This table collects calculated gap between filled and empty levels, outward shift of the neighbours and maximum shift of a host atom for 8 point defects in crystals that contain selenium. The method throughout is LDA, and the program is CP2K.

| crystal | crystal structure | defect | gap between filled and empty levels (eV) | mean outward shift of neighbours (Å) | max. shift of a host atom (Å) |
|---|---|---|---|---|---|
| Ge4Se3S | – | Ge vacancy (next to 2 S and 3 Se), sheet, cell of 31 atoms | 0.000 | 0.077 | 0.3 |
| Sb2TeSeS | R3m | Te-on-S antisite, cell of 35 atoms | 0.308 | 0.142 | 0.2 |
| BiSbTeSe2 | – | Se vacancy (next to 1 Bi and 2 Sb), sheet, cell of 19 atoms | 0.342 | -0.033 | 0.1 |
| CdPb3Te2Se2 | R-3m | Pb-on-Cd antisite, cell of 32 atoms | 0.061 | 0.106 | 0.1 |
| Sn3Se2S | P-3m1 | Sn-on-S antisite, cell of 24 atoms | 0.000 | 0.021 | 0.1 |
| InSe | P6_3/mmc | In-on-Se antisite, cell of 32 atoms | 0.000 | -0.076 | 0.1 |
| Pb6SeS5 | P-3m1 | Se-on-S antisite (site 2 of 3), cell of 36 atoms | 0.123 | 0.057 | 0.1 |
| Pb6Te2Se3S | P3m1 | S-on-Se antisite (site 1 of 3), cell of 48 atoms | 0.223 | -0.055 | 0.1 |

For the 4 crystals that contain tellurium, the mean gap between filled and empty levels comes to 0.234 eV. The remaining crystals give a mean of 0.031 eV. Knowing the outward shift of the neighbours of a crystal here tells one little about its gap between filled and empty levels.